Crystals that contain silicon: calculated longitudinal speed of sound, transverse speed of sound and mean nearest-neighbour distance

All entries in the table below, the longitudinal speed of sound, transverse speed of sound and mean nearest-neighbour distance of 9 crystals that contain silicon, are results of calculations with PBE performed in CP2K.

| crystal | structure | longitudinal speed of sound (km/s) | transverse speed of sound (km/s) | mean nearest-neighbour distance (Å) |
|---|---|---|---|---|
| Ta2SiGe | Pmm2 | 4.58 | 2.14 | 2.6927 |
| WSiGe | P4/mmm | 6.08 | 3.80 | 2.6493 |
| SiGe2Sn | P-4m2 | 4.75 | 2.83 | 2.5252 |
| SiGe2Pb | F-43m | 3.81 | 2.21 | 2.5379 |
| SiSn2Pb7 | R3m | 2.55 | 1.34 | 2.9114 |
| Si2N2O | Cmc2_1 | 9.31 | 5.79 | 1.6721 |
| NbPtSi | half-Heusler | 4.72 | 1.71 | 2.6058 |
| SiGe3Pb2 | Cm | 3.53 | 2.02 | 2.5478 |
| Si3Sn | Fmm2 | 5.81 | 3.33 | 2.4331 |

The mean nearest-neighbour distance is largest for SiSn2Pb7 (2.9114 Å) and smallest for Si2N2O (1.6721 Å). On the whole, the transverse speed of sound is lower in crystals whose mean nearest-neighbour distance is larger, although not in every case. The tendency breaks down for WSiGe and SiGe2Pb: WSiGe has the larger mean nearest-neighbour distance of the two (2.6493 Å against 2.5379 Å), yet its transverse speed of sound (3.80 km/s) is higher than that of SiGe2Pb (2.21 km/s). WSiGe and NbPtSi have almost equal mean nearest-neighbour distance, 2.6493 Å and 2.6058 Å, yet their transverse speed of sound is quite different: 3.80 km/s for the first and 1.71 km/s for the second.